### Crystals of three elements: band gap and electronic permittivity

Here are 6 crystals of three elements with their band gap and electronic permittivity. The values come from PBEsol+D3(BJ) calculations run in VASP. All structures come from an earlier relaxation with PBE.

| crystal | structure | band gap (eV) | electronic relative permittivity |
|---|---|---|---|
| AlBN2 | P-4m2 | 2.915 | 4.877 |
| SrIF | P4/nmm | 4.155 | 3.245 |
| GaAlN2 | P3m1 | 2.387 | 5.237 |
| Al3BN4 | P-43m | 3.228 | 4.912 |
| AlB3N4 | P-43m | 3.435 | 4.740 |
| SrBrF | P4/nmm | 4.797 | 3.226 |

Band gap and electronic permittivity tend to move in opposite directions here. The crystals with a larger band gap mostly show a lower electronic permittivity. This does not hold for Al3BN4 and AlBN2, though: the band gap of Al3BN4 is larger (3.228 eV compared with 2.915 eV), yet its electronic permittivity is higher than that of AlBN2 (4.912 compared with 4.877).